# Calculated band gaps for crystals of space group P3m1 that contain sulfur

We calculate the band gaps of 10 crystals of space group P3m1 that contain sulfur with PBE+SOC in GPAW and collect the values in the table below. The calculations start from structures already relaxed with PBE+D3(BJ). The formula alone fixes the mean atomic mass, so it is not a calculated result. Whether every one of these crystals can be made remains open, since calculations of this kind do not show it. Some exist only on paper.

| crystal | band gap (eV) | mean atomic mass (u) |
|---|---|---|
| ReMoTe2S2 | 0.000 | 100.2 |
| TiSeS | 0.000 | 53.0 |
| HfTaSnS6 | 0.000 | 74.5 |
| HfSeS | 0.369 | 96.5 |
| SnSeS | 0.690 | 76.6 |
| PtMoTe2S2 | 0.000 | 101.7 |
| WMoTe2S2 | 0.339 | 99.9 |
| Zr2SeS3 | 0.261 | 59.6 |
| Hf2SeS3 | 0.313 | 88.7 |
| ZrSeS | 0.292 | 67.4 |

The band gap increases steadily along TiSeS 0.000 eV, ZrSeS 0.292 eV, HfSeS 0.369 eV, where only one element moves down its group. Across these crystals, the mean atomic mass does not follow the band gap in any clear way. We split the table: the 6 crystals that contain selenium average 0.321 eV in band gap, the others 0.085 eV.